Below are 6 cobalt-doped crystals that contain oxygen. Their maximum atomic spin moment and gap between filled and empty levels were calculated using PBEsol as implemented in GPAW.

```
crystal   crystal structure                      defect  max. spin moment of an atom (μB)  gap between filled and empty levels (eV)
CuAuO                  Cmme  Co-doped, cell of 24 atoms                               1.9                                      0.00
CuCrO2                 C2/m  Co-doped, cell of 32 atoms                               2.6                                      0.92
Fe2S3O12                R-3  Co-doped, cell of 34 atoms                               4.0                                      0.00
CrInO3                  R3c  Co-doped, cell of 40 atoms                               2.7                                      0.47
MnNiO3                  R-3  Co-doped, cell of 40 atoms                               2.4                                      0.09
FePO4                P2_1/c  Co-doped, cell of 24 atoms                               4.0                                      0.09
```

In this table there is no clear relation between maximum atomic spin moment and gap between filled and empty levels.